Results for the density and mean nearest-neighbour distance of crystals that contain tellurium

Calculations with rev-vdW-DF2 in VASP 6.6.1 gave the density and mean nearest-neighbour distance for 15 crystals that contain tellurium, which are tabulated below. The mean atomic mass in the table was obtained directly from the formula and not from the calculations.

| crystal | structure | mean atomic mass (u) | density (g/cm³) | mean nearest-neighbour distance (Å) |
|---|---|---|---|---|
| Re4Te7S | P3m1 | 139.2 | 9.41 | 2.66 |
| Sc2BiSbTe6 | Pm | 118.6 | 6.26 | 2.94 |
| NbW3TeSe4S3 | Cm | 98.7 | 7.98 | 2.49 |
| InSb3Te6 | Pm | 124.6 | 6.40 | 3.02 |
| GeSnSb8Te14 | P2/m | 123.0 | 6.38 | 3.05 |
| InSbTe2Se | R3m | 114.2 | 6.29 | 2.95 |
| Re4Te2SeS5 | P3m1 | 103.3 | 8.76 | 2.47 |
| Ti2Ge2Te5 | P-3m1 | 97.7 | 6.27 | 2.82 |
| HfTeS | P-6m2 | 112.7 | 7.39 | 2.73 |
| CdPbTe2 | Pmn2_1 | 143.7 | 7.01 | 2.90 |
| MgSnTe2 | P-6m2 | 99.6 | 4.17 | 2.85 |
| GaInTe2 | P4/ncc | 109.9 | 6.08 | 2.86 |
| PTeF | P-6m2 | 59.2 | 5.19 | 2.66 |
| Bi2Te3 | R-3m | 160.2 | 7.64 | 3.12 |
| Ge4TeSeS2 | Pm | 70.2 | 4.92 | 2.50 |

Crystals with a larger mean nearest-neighbour distance mostly showed a higher mean atomic mass as well. The comparison of GaInTe2 with Re4Te7S ran counter to this: a mean nearest-neighbour distance of 2.86 Å against 2.66 Å came with a mean atomic mass of 109.9 u against 139.2 u, so the mean atomic mass of GaInTe2 was lower. A second deviation was observed for PTeF, whose mean nearest-neighbour distance of 2.66 Å exceeded the 2.47 Å of Re4Te2SeS5, and whose mean atomic mass of 59.2 u was nonetheless lower than that of Re4Te2SeS5 (103.3 u). Of the crystals listed, Bi2Te3 had the largest mean nearest-neighbour distance (3.12 Å) and Re4Te2SeS5 the smallest (2.47 Å).